Below are 15 crystals of space group C2/m. For each, the maximum atomic spin moment and degree of spin polarisation near the Fermi level were calculated with r2SCAN, using VASP 6.6.1. Before these calculations, all structures were relaxed with PBEsol.

| crystal | max. spin moment of an atom (μB) | degree of spin polarisation (%) |
|---|---|---|
| Sr2HfRuO6 | 1.5 | 100 |
| Cr3Se4 | 3.5 | 98 |
| Ti3Cr2N5 | 2.5 | 14 |
| Cr2NiS4 | 2.9 | 20 |
| FeNi | 2.9 | 62 |
| Mn2Fe3 | 2.4 | 57 |
| Co2Ru | 1.8 | 18 |
| Co5Rh | 2.0 | 68 |
| Sr2RuSnO6 | 1.5 | 100 |
| Fe5Ni2 | 2.8 | 65 |
| MnCrB8 | 0.8 | 7 |
| Nb2Co7 | 1.6 | 50 |
| MnFe2Co | 3.1 | 43 |
| Co3Ni2 | 1.9 | 65 |
| ScFeBi2O6 | 4.1 | 26 |

We may divide the table into two groups. The 3 crystals that contain oxygen have a mean degree of spin polarisation near the Fermi level of 75 %. The others have one of 47 %. The table gives no sign of a clear link between the degree of spin polarisation near the Fermi level and the maximum atomic spin moment.